**Debye temperature, bulk modulus and minimum optical phonon frequency in crystals of space group Fmm2, computed values**

Using MACE with MACE-MPA-0, Debye temperature, bulk modulus and minimum optical phonon frequency were calculated for 15 crystals of space group Fmm2. The table gives the results.

| crystal | elastic Debye temperature (K) | bulk modulus (GPa) | min. optical phonon at Γ (cm⁻¹) |
|---|---|---|---|
| SiSnS4 | 204.78 | 15.9 | 16.1 |
| SiSnSe4 | 156.56 | 14.7 | 27.4 |
| Zr3MoSi2 | 432.06 | 137.1 | 35.1 |
| V3MoSi2 | 505.44 | 188.8 | 57.6 |
| MnCoNi2B2 | 587.64 | 196.2 | 61.2 |
| Nb2WMo2 | 362.77 | 273.4 | 71.4 |
| NbWMo3 | 402.38 | 302.4 | 77.8 |
| Mo10Si3Ge3 | 447.60 | 240.3 | 78.0 |
| MnFe2CoB2 | 690.10 | 174.2 | 83.7 |
| Ta3MoSi2 | 396.12 | 258.1 | 85.6 |
| Ta10Si3Ge3 | 403.27 | 251.2 | 90.4 |
| TaNb7P8 | 527.62 | 197.2 | 90.8 |
| Hf3Nb5N8 | 597.09 | 326.4 | 96.2 |
| W3Si4Ge2 | 547.92 | 255.0 | 111.6 |
| W3Si5Ge | 590.33 | 287.8 | 119.7 |

Of all entries, W3Si5Ge has the highest minimum optical phonon frequency (119.7 cm⁻¹) and SiSnS4 the lowest (16.1 cm⁻¹). Broadly, where the bulk modulus is higher, the minimum optical phonon frequency is higher too. Nb2WMo2 and TaNb7P8 go against this: Nb2WMo2 has the higher bulk modulus (273.4 GPa against 197.2 GPa), yet its minimum optical phonon frequency is lower, 71.4 cm⁻¹ against 90.8 cm⁻¹. Here too the tendency breaks down. With 302.4 GPa, NbWMo3 has a higher bulk modulus than Ta10Si3Ge3 (251.2 GPa). Its minimum optical phonon frequency of 77.8 cm⁻¹ is nonetheless lower than the 90.4 cm⁻¹ found for Ta10Si3Ge3. Mean minimum optical phonon frequency: 99.9 cm⁻¹ for the 4 crystals that contain germanium, 63.9 cm⁻¹ for all others.